**Band gaps for a set of crystals that contain fluorine**

Below are 8 crystals that contain fluorine with their band gaps, as calculated using GPAW with PBE. All geometries come from an earlier relaxation with PBEsol. Mean atomic mass in the table comes from the chemical formula, not from the calculations.

\begin{tabular}{lrrr}
\hline
crystal & structure & mean atomic mass (u) & band gap (eV) \\
\hline
Al2InF9 & P4/mmm & 28.3 & 4.6 \\
AgBiF4 & Cmmm & 65.5 & 1.5 \\
SnPbF4 & P4/mmm & 67.0 & 3.2 \\
AgSbF4 & Cmmm & 50.9 & 1.3 \\
AgPF4 & Cmmm & 35.8 & 1.1 \\
AgAsF4 & Cmmm & 43.1 & 1.4 \\
NaMgF3 & Pnma & 20.9 & 7.0 \\
Li4CuAsF3 & P6/mmm & 24.8 & 0.0 \\
\hline
\end{tabular}

At the top of the band gap range sits NaMgF3 with 7.0 eV. At the bottom is Li4CuAsF3 with 0.0 eV. Across these crystals, band gap shows no clear dependence on mean atomic mass.

Along the series AgPF4 1.1 eV, AgAsF4 1.4 eV, AgSbF4 1.3 eV, AgBiF4 1.5 eV, one element moves down its group, but the band gap neither rises nor falls all the way. Of the crystals in the table, 4 contain silver. Their mean band gap is 1.3 eV, compared with 3.7 eV for the remainder.